The table lists the distance to the site's neighbours, change in volume per atom and density of states near the Fermi level of 9 point defects in crystals that contain aluminium, calculated with PBEsol in the unnamed code.

\begin{tabular}{lrrrrr}
\hline
crystal & crystal structure & defect & mean distance to neighbours (Å) & change in volume (\%) & DOS within 0.4 eV of the Fermi level (states/eV per atom) \\
\hline
AlRu & CsCl type & Sb-doped, cell of 32 atoms & 2.7696 & 2.1 & 0.61 \\
Nb2AlMo2C3 & P6\_3/mmc & 4.17\% P & 2.3529 & 1.2 & 0.48 \\
AlAgTe2 & Pm & 12.5\% Cd & 2.8703 & 0.8 & 0.47 \\
Ti2AlN & P6\_3/mmc & 2.78\% Pb & 2.6622 & 1.3 & 0.44 \\
AlNi & CsCl type & 6.25\% Ga & 2.4808 & 0.1 & 0.43 \\
Al2Cu & I4/mcm & 12.5\% Ir & 2.5506 & 1.0 & 0.35 \\
ZrAl3 & I4/mmm & 25\% W & 2.8308 & -3.7 & 0.35 \\
AlCuPt2 & P4/mmm & Si-doped, cell of 32 atoms & 2.6722 & -0.2 & 0.21 \\
AlIn2AsN2 & Pm & 12.5\% Se & 2.5471 & 7.5 & 0.14 \\
\hline
\end{tabular}

Sb-doped AlRu has the highest density of states near the Fermi level in the table, 0.61 states/eV per atom, and AlIn2AsN2 with 12.5% Se the lowest, 0.14 states/eV per atom. In this table, change in volume per atom and density of states near the Fermi level show no clear relation.